### Computed ionisation energy, effective electron mass and effective hole mass for a set of single layers

Listed below are 7 single layers with their ionisation energy, effective electron mass and effective hole mass. All values were computed with PBE using CP2K 2026.2.

```
crystal,ionisation energy (eV),electron mass (mₑ),hole mass (mₑ)
LaBiI6,6.75,6.363,2.5
AuCl,5.67,3.092,0.6
CaHBr,7.31,0.677,2.6
AlN,5.30,0.510,1.5
LaBiSe2O,5.41,0.143,0.1
LaBiSeSO,5.30,0.132,0.1
Bi4Sb2Se9,5.86,0.116,0.8
```

The table shows a broad positive relation between ionisation energy and effective hole mass: a higher ionisation energy usually accompanies a larger effective hole mass. Counter to this, AuCl combines a higher ionisation energy than AlN (5.67 eV against 5.30 eV) with a smaller effective hole mass (0.6 mₑ against 1.5 mₑ). For the 3 members that contain selenium, the mean ionisation energy is 5.52 eV. For all other members it is 6.26 eV.